## Data brief: distance to the site's neighbours, change in volume per atom and maximum atomic spin moment of point defects in crystals that contain zinc

Below are distance to the site's neighbours, change in volume per atom and maximum atomic spin moment of 13 point defects in crystals that contain zinc. None of the values is measured. They were computed in the unnamed code with r2SCAN.

```
crystal     crystal structure                      defect  mean distance to neighbours (Å)  change in volume (%)  max. spin moment of an atom (μB)
Zn4SiSnO8               F-43m   P-doped, cell of 56 atoms                           2.1860                 2.627                               0.3
Cu2ZnSnS4                 I-4  Ru-doped, cell of 40 atoms                           2.3125                -0.106                               1.2
InGaZnO4                  R3m  Cd-doped, cell of 28 atoms                           2.1315                 2.974                               0.3
ZnGa2S4                   I-4  Cl-doped, cell of 35 atoms                           2.5435                 2.023                               0.2
ZnAl2Se4                  I-4                      10% Ge                           2.5453                 1.035                               0.2
KZn2BBr2O3                R32  Sb-doped, cell of 63 atoms                           2.2277                 1.690                               0.2
Mg2Zn3O5                 R-3m                    16.7% Cu                           2.2103                 0.131                               0.6
ZnGeN2                 Pna2_1  Cu-doped, cell of 32 atoms                           2.0341                -0.158                               0.6
Zn2CdO3                Cmc2_1  Ni-doped, cell of 24 atoms                           1.9736                -0.203                               1.6
MgZnO2                   P3m1  Cu-doped, cell of 36 atoms                           1.9807                -0.071                               0.7
ZrZnF6                  Fm-3m                     4.17% O                           2.0168                 0.387                               0.8
Zn2CuAs2O8                P-1                     12.5% N                           1.7927                 0.927                               0.7
ZnTe                 wurtzite                    12.5% Fe                           2.6475                 0.155                               3.5
```

Cd-doped InGaZnO4 has the largest change in volume per atom in the table: 2.974 %. Ni-doped Zn2CdO3 has the smallest: -0.203 %. The maximum atomic spin moment and the change in volume per atom tend to move in opposite directions. Crystals with a larger maximum atomic spin moment mostly have a smaller change in volume per atom. ZnTe with 12.5% Fe and Cu-doped ZnGeN2 form an exception. ZnTe with 12.5% Fe has a larger maximum atomic spin moment (3.5 μB against 0.6 μB). Its change in volume per atom is larger all the same (0.155 % against -0.158 %). Another departure involves P-doped Zn4SiSnO8 and ZnAl2Se4 with 10% Ge. With 0.3 μB, P-doped Zn4SiSnO8 exceeds the 0.2 μB of ZnAl2Se4 with 10% Ge in maximum atomic spin moment. The change in volume per atom of P-doped Zn4SiSnO8 still does not follow. At 2.627 %, it is larger than the 1.035 % of ZnAl2Se4 with 10% Ge.